### Calculated densities of crystals of space group P3m1

For 8 crystals of space group P3m1, we calculated the densities with r2SCAN, using the unnamed code. The results are collected in the table below. The column with the mean atomic mass needs no calculation, since the formula fixes it.

```
crystal	mean atomic mass (u)	density (g/cm³)
In2SbN	91.4	6.536
InAuPtSn	156.4	12.162
InCuAu2	143.1	13.567
MgCd2NiO4	46.5	5.597
Cu2Au4Pd3Sn3	132.5	11.293
Zr2Ta2CN	95.1	10.534
InCuAuSn	123.5	10.072
LaYO3	55.2	6.100
```

At the top of the range in density sits InCuAu2 with 13.567 g/cm³, and at the bottom MgCd2NiO4 with 5.597 g/cm³. The mean atomic mass and the density broadly follow each other in this table: where one is higher, the other is mostly higher. An example that does not fit is InAuPtSn, whose mean atomic mass (156.4 u) is higher than that of InCuAu2 (143.1 u), although its density (12.162 g/cm³) is lower than that of InCuAu2 (13.567 g/cm³). Comparing InAuPtSn with InCuAu2, the heavier atoms belong to InAuPtSn, but so does the larger volume per atom (21.35 Å³ against 17.51 Å³). Density is mean atomic mass over volume per atom, and here the volume wins, so InAuPtSn is the less dense of the two.